### Ionisation energy, electron affinity and minimum direct gap, films with (010) faces that contain phosphorus

The ionisation energy, electron affinity and minimum direct gap of 14 films with (010) faces that contain phosphorus were calculated with PBE, using CP2K, and are given in the table. All structures had been relaxed with PBEsol before these calculations.

| crystal | crystal structure | film | ionisation energy (eV) | electron affinity (eV) | minimum direct gap (eV) |
|---|---|---|---|---|---|
| Ga2AsP(010) | Cm | 17.6 Å | 5.020 | 3.838 | 1.4 |
| Al2GaAsP2(010) | Imm2 | 5.9 Å | 5.293 | 5.030 | 0.7 |
| Al5As3P2(010) | Cm | 5.9 Å | 5.350 | 5.056 | 0.5 |
| AlGa3As2P2(010) | Cm | 9.8 Å | 5.244 | 4.384 | 1.3 |
| Sc5Al5In10P4N16(010) | – | 8 Å, P at the surface | 5.622 | 4.401 | 1.2 |
| Al6Sb3As2P(010) | Cm | 18.7 Å | 4.818 | 4.368 | 0.9 |
| GaIn4As4P(010) | Imm2 | 4.2 Å | 4.894 | 3.970 | 0.9 |
| In6AsP5(010) | Cm | 6.3 Å | 5.200 | 4.693 | 0.8 |
| GaIn3As2P2(010) | Cm | 6.2 Å | 5.137 | 4.661 | 0.8 |
| In3SbAsP(010) | Imm2 | 4.4 Å | 4.807 | 3.794 | 1.0 |
| Al2In3SbP4(010) | Cm | 8.2 Å | 5.354 | 4.061 | 1.3 |
| Al3Ga2P4N(010) | Cm | 3.7 Å | 6.041 | 3.684 | 2.4 |
| AlGa2AsP2(010) | Imm2 | 3.9 Å | 5.574 | 3.671 | 1.9 |
| Al4AsP3(010) | Cm | 9.8 Å | 5.593 | 4.665 | 1.1 |

The minimum direct gap of Al3Ga2P4N(010), 2.4 eV, is the largest in the table. That of Al5As3P2(010), 0.5 eV, is the smallest. On the whole, minimum direct gap runs against electron affinity: the larger the electron affinity, the smaller the minimum direct gap, with exceptions. Compare AlGa3As2P2(010) and In3SbAsP(010). AlGa3As2P2(010) has a larger electron affinity (4.384 eV vs 3.794 eV), but its minimum direct gap is larger: 1.3 eV vs 1.0 eV.